Crystals that contain magnesium: calculated formation energy and mean nearest-neighbour distance

For 10 crystals that contain magnesium, we calculated the formation energy and mean nearest-neighbour distance with PET-OMAD-S+D3(BJ), using UPET 0.3.1. The results are collected in the table below.

```
crystal             formation energy (eV/atom)  mean nearest-neighbour distance (Å)
Mg2CdCl6 (C2/m)                         -1.726                                2.495
Mg2SeS (P-4m2)                          -1.329                                2.460
Mg2SeS (F-43m)                          -1.327                                2.459
MgHfS3 (P4mm)                           -1.246                                2.417
Mg4TeSe2S (Pmm2)                        -1.132                                2.533
MgCdS2 (I-42d)                          -1.082                                2.438
Mg3Te2Se (P3m1)                         -0.881                                2.652
MgZnTe2 (P3m1)                          -0.510                                2.640
Mg3ReH7 (P6_3/mmc)                      -0.307                                1.821
MgPbP2 (I-42d)                           0.015                                2.524
```

Within this table, the formation energy and the mean nearest-neighbour distance show no clear relation. Of all entries, MgPbP2 shows the highest formation energy and Mg2CdCl6 the lowest, at 0.015 eV/atom and -1.726 eV/atom respectively. Taking only the 5 crystals that contain sulfur, the mean formation energy comes to -1.223 eV/atom. Over all other entries it is -0.682 eV/atom.